The workflow computed formation energy and net spin moment per atom for 10 crystals of four elements. It used PBEsol as the method and VASP as the program. The results are collected in the following table. The column for mean atomic mass does not come from the calculations. It is derived from the formula of each crystal.

| crystal | structure | formation energy (eV/atom) | net moment per atom (μB) | mean atomic mass (u) |
|---|---|---|---|---|
| Ti6NbCu4Mo | Pmmm | -0.0562 | 0.122 | 60.9 |
| Ba2CoNiTe4 | P4mm | -0.8838 | 0.000 | 112.8 |
| Hf2TiNbO8 | Cmmm | -3.2299 | 0.072 | 52.1 |
| Mn2NiAuSb2 | R3m | -0.0304 | 1.479 | 101.5 |
| TiMnCo4Pb2 | P4/nmm | 0.0858 | 0.879 | 94.1 |
| Co2Pd3Pt2Si | Pm | -0.1457 | 0.548 | 106.9 |
| InFe3Co2Ir2 | Pmmm | 0.0822 | 1.613 | 98.1 |
| Sr2TaRuO6 | P4/mmm | -2.5581 | 0.103 | 55.3 |
| YCoAgB2 | I-4m2 | -0.1265 | 0.102 | 55.5 |
| ScMnNi2P2 | Pmn2_1 | -0.9067 | 0.525 | 46.5 |

The largest net spin moment per atom in the table is that of InFe3Co2Ir2, 1.613 μB. The smallest is that of Ba2CoNiTe4, 0.000 μB. The formation energy and the net spin moment per atom mostly rise together. Where the formation energy is higher, the net spin moment per atom is usually larger too. YCoAgB2 and ScMnNi2P2 are an example of an exception. Although the formation energy of YCoAgB2 is higher, at -0.1265 eV/atom against -0.9067 eV/atom, its net spin moment per atom is smaller, at 0.102 μB against 0.525 μB. A further exception concerns Ti6NbCu4Mo and Co2Pd3Pt2Si. Of the two, Ti6NbCu4Mo has the higher formation energy: -0.0562 eV/atom compared with -0.1457 eV/atom. Yet the net spin moment per atom of Ti6NbCu4Mo is smaller than that of Co2Pd3Pt2Si: 0.122 μB compared with 0.548 μB. Averaged over the 3 crystals that contain manganese, the net spin moment per atom is 0.961 μB. Averaged over the others, it is 0.366 μB.